For 13 films with (010) faces, the table gives the work function and density of states near the Fermi level as calculated with r2SCAN in the unnamed plane-wave code. Before the calculations, each structure was relaxed with PBE.

```
crystal,crystal structure,film,work function (eV),DOS within 0.2 eV of the Fermi level (states/eV per atom)
Zr3TiN2(010),Amm2,7.7 Å,3.327,0.747
AuPdSn8(010),C222,11.8 Å,4.137,0.434
Nb2W3(010),Fmmm,6.8 Å,4.791,0.986
BaPd2BiSb(010),Pmm2,12.2 Å,3.756,0.514
IrMoO5(010),Amm2,9.8 Å,5.340,0.297
HfWO4(010),Cmmm,14.0 Å,3.429,0.637
CuAuSn2(010),–,"11 Å, Sn at the surface",4.565,0.494
Ta2Mo3(010),Fmmm,6.9 Å,4.806,0.960
Al5Cu3Rh2(010),Cm,8.2 Å,4.647,0.358
CoAgSn2(010),Pmn2_1,13.8 Å,4.574,0.622
ZrHfN2(010),C2/m,6.4 Å,3.947,0.531
Mg2PdPt(010),C2/m,4.5 Å,3.893,0.478
W2MoSi6(010),Fmmm,3.9 Å,4.552,1.039
```

In this set, the work function does not follow the density of states near the Fermi level in any clear way. The density of states near the Fermi level is highest for W2MoSi6(010) (1.039 states/eV per atom) and lowest for IrMoO5(010) (0.297 states/eV per atom).